**Crystals of space group Pm-3m: minimum direct gap, density and lattice parameter a**

The table below gives the minimum direct gap, density and lattice parameter a of 6 crystals of space group Pm-3m, calculated with optB88-vdW in SIESTA. Unlike the other values, the mean atomic mass is fixed by the formula and was not calculated.

| crystal | minimum direct gap (eV) | density (g/cm³) | a (Å) | mean atomic mass (u) |
|---|---|---|---|---|
| Pb4Se3S | 0.5 | 7.642 | 6.2017 | 137.22 |
| Na4Br3Cl | 4.5 | 2.969 | 5.8998 | 45.89 |
| Ba3SrO4 | 2.2 | 5.708 | 5.4732 | 70.45 |
| Mg4Se3S | 2.1 | 3.732 | 5.4620 | 45.77 |
| BaSr3O4 | 2.5 | 5.206 | 5.2903 | 58.02 |
| Mg3ZnO4 | 3.3 | 4.303 | 4.2737 | 25.29 |

- The values of minimum direct gap span the interval between Pb4Se3S, with 0.5 eV, and Na4Br3Cl, with 4.5 eV.
- Where the density is higher, the minimum direct gap is generally smaller.
- The tendency does not hold for BaSr3O4 and Mg4Se3S. Here the crystal with the higher density, BaSr3O4 (5.206 g/cm³ against 3.732 g/cm³), has the larger minimum direct gap (2.5 eV against 2.1 eV).